Listed below are 8 cobalt vacancies together with their density of states near the Fermi level and defect formation energy. These values were obtained from PBEsol calculations in Quantum ESPRESSO.

```
crystal	crystal structure	defect	DOS within 0.4 eV of the Fermi level (states/eV per atom)	defect formation energy (eV)
ScInCo6N2	P4/mmm	Co vacancy (site 2 of 3), cell of 39 atoms	0.777	0.25
Cr2CoNiSb2	R3m	Co vacancy, cell of 23 atoms	0.815	0.70
CoRuSi2	P2_1	Co vacancy, cell of 31 atoms	0.537	1.18
Co3S4	Fd-3m	Co vacancy (4-fold site), cell of 27 atoms	0.598	1.53
ZrCo2Si2	I4/mmm	Co vacancy, cell of 24 atoms	0.567	1.56
CoPtO2	R-3m	Co vacancy, cell of 27 atoms	0.473	2.50
CoNiSi4	Pmmn	Co vacancy, cell of 23 atoms	0.226	2.99
LaCo2B2	I4/mmm	Co vacancy, cell of 24 atoms	0.506	3.35
```

The highest density of states near the Fermi level in the table belongs to the Co vacancy in Cr2CoNiSb2 (0.815 states/eV per atom). The lowest belongs to the Co vacancy in CoNiSi4 (0.226 states/eV per atom). In general, crystals with a higher defect formation energy have a lower density of states near the Fermi level, although the relation is not strict. The tendency is not followed by the Co vacancy in Cr2CoNiSb2 and the Co vacancy in ScInCo6N2. Here the Co vacancy in Cr2CoNiSb2 has the higher defect formation energy, 0.70 eV compared with 0.25 eV, while its density of states near the Fermi level of 0.815 states/eV per atom is higher than the value of 0.777 states/eV per atom for the Co vacancy in ScInCo6N2. Separating the 3 crystals that contain silicon from the rest gives mean densities of states near the Fermi level of 0.443 states/eV per atom and 0.634 states/eV per atom, respectively.